Here we gather the calculated volume per atom, minimum optical phonon frequency and maximum zone-centre phonon frequency without LO shift of 16 crystals of space group Imm2 that contain phosphorus. Every value was obtained with PET-OMAD-S using UPET 0.3.1.

| crystal | volume per atom (Å³) | min. optical phonon at Γ (cm⁻¹) | max. phonon at Γ, no LO shift (cm⁻¹) |
|---|---|---|---|
| AlGa2AsP2 | 21.03 | 88 | 419 |
| Ga2InP3 | 21.76 | 71 | 364 |
| Ga2In3As4P | 25.39 | 43 | 317 |
| Al5P4N | 17.97 | 103 | 636 |
| Al2BAsP2 | 17.93 | 133 | 688 |
| Ga3Sb2P | 25.32 | 56 | 340 |
| AlIn2SbP2 | 26.39 | 54 | 374 |
| Al2GaP2N | 16.71 | 131 | 683 |
| GaIn2AsP2 | 24.43 | 57 | 328 |
| Ga3In2P5 | 22.10 | 57 | 359 |
| In3Sb2P | 31.18 | 39 | 299 |
| Ga3AsPN | 17.55 | 74 | 453 |
| GaIn2P3 | 23.53 | 65 | 355 |
| Ga4InP5 | 21.08 | 60 | 371 |
| Ga5Bi3P2 | 26.28 | 28 | 328 |
| NbAs2PI2 | 26.38 | 28 | 330 |

On the whole, the minimum optical phonon frequency and the volume per atom move in opposite directions: where the minimum optical phonon frequency is higher, the volume per atom is mostly smaller, with some exceptions. A counterexample is provided by Al5P4N, whose minimum optical phonon frequency of 103 cm⁻¹ is higher than the 74 cm⁻¹ of Ga3AsPN, while its volume per atom (17.97 Å³) is nevertheless larger than the 17.55 Å³ of Ga3AsPN. In3Sb2P stands out with a volume per atom of 31.18 Å³, the largest in the table, while the volume per atom of Al2GaP2N, at 16.71 Å³, is the smallest.

These calculations cannot tell us whether each of the crystals can be made, and some of them have so far existed only on paper.